**Computed maximum shift of a host atom, defect formation energy and outward shift of the neighbours for cadmium vacancies**

This table gives calculated values, not measured ones: the maximum shift of a host atom, defect formation energy and outward shift of the neighbours of 10 cadmium vacancies, obtained with PET-OMat-S+D3(BJ) in UPET.

```
crystal     crystal structure                                                                                defect  max. shift of a host atom (Å)  defect formation energy (eV)  mean outward shift of neighbours (Å)
CdHg3Te4                P-43m                                                          Cd vacancy, cell of 31 atoms                          0.403                         1.638                                -0.403
CdGeAs2                 I-42d                                                          Cd vacancy, cell of 31 atoms                          0.428                         1.330                                -0.393
ZnCd4TeSe4                R3m                                            Cd vacancy (site 1 of 4), cell of 29 atoms                          0.418                         1.732                                -0.377
ZnCd3S4                  P3m1  Cd vacancy (site 2 of 3), −2.4% biaxial strain in the (0001) plane, cell of 31 atoms                          0.286                         3.010                                -0.277
Cd5Se2S3                  R3m                                            Cd vacancy (site 1 of 5), cell of 29 atoms                          0.502                         3.649                                -0.189
MnCdS2                    R3m                                                          Cd vacancy, cell of 27 atoms                          0.254                         2.273                                -0.182
Zn2Cd2SeS3               P3m1                                            Cd vacancy (site 2 of 2), cell of 31 atoms                          0.153                         3.580                                -0.147
CdAs2                  I4_122                                                          Cd vacancy, cell of 23 atoms                          0.148                         1.247                                -0.127
MgZnCdO3                 P3m1                                            Cd vacancy (site 1 of 2), cell of 35 atoms                          0.247                         4.666                                 0.095
CsCdF3       cubic perovskite                                                          Cd vacancy, cell of 39 atoms                          0.176                         6.784                                 0.176
```

The maximum shift of a host atom ranges from 0.148 Å for the Cd vacancy in CdAs2 to 0.502 Å for the Cd vacancy in Cd5Se2S3. Ranking the crystals by maximum shift of a host atom and by outward shift of the neighbours gives broadly opposite orders, with a larger maximum shift of a host atom usually meaning a smaller outward shift of the neighbours. The tendency does not hold between the Cd vacancy in Cd5Se2S3 and the Cd vacancy in CdHg3Te4: the maximum shift of a host atom is 0.502 Å for the Cd vacancy in Cd5Se2S3 and 0.403 Å for the Cd vacancy in CdHg3Te4, but the outward shift of the neighbours is -0.189 Å for the Cd vacancy in Cd5Se2S3 and -0.403 Å for the Cd vacancy in CdHg3Te4, so the Cd vacancy in Cd5Se2S3 has the larger outward shift of the neighbours. All defects carry no charge. Their energies assume that atoms are exchanged with the pure elements.